The table below lists the density, mean nearest-neighbour distance and band gap of 6 crystals that contain selenium, all calculated with PBE in VASP.

| crystal | density (g/cm³) | mean nearest-neighbour distance (Å) | band gap (eV) |
|---|---|---|---|
| ZnW6SiSe6 (P-6) | 10.107 | 2.6767 | 0.00 |
| CsGaTeSe (Fmmm) | 4.724 | 2.8023 | 1.27 |
| Zn2Pb4Te5Se (Pm) | 6.710 | 2.8483 | 0.58 |
| MgZnPb6Se8 (P2/m) | 7.429 | 2.9755 | 0.29 |
| NaAuSe (Cmme) | 4.953 | 2.5423 | 1.81 |
| ZnCd3Te2SeS (Pmm2) | 5.277 | 2.6023 | 0.45 |

As a rough rule, crystals with a higher density here tend to have a smaller band gap, though not in every case. For Zn2Pb4Te5Se and ZnCd3Te2SeS, the density is 6.710 g/cm³ and 5.277 g/cm³, and the band gap is 0.58 eV and 0.45 eV. Here the crystal with the higher density has the larger band gap, against the tendency. If you take the 3 entries that contain tellurium, their density averages 5.570 g/cm³. For the others the average is 7.496 g/cm³.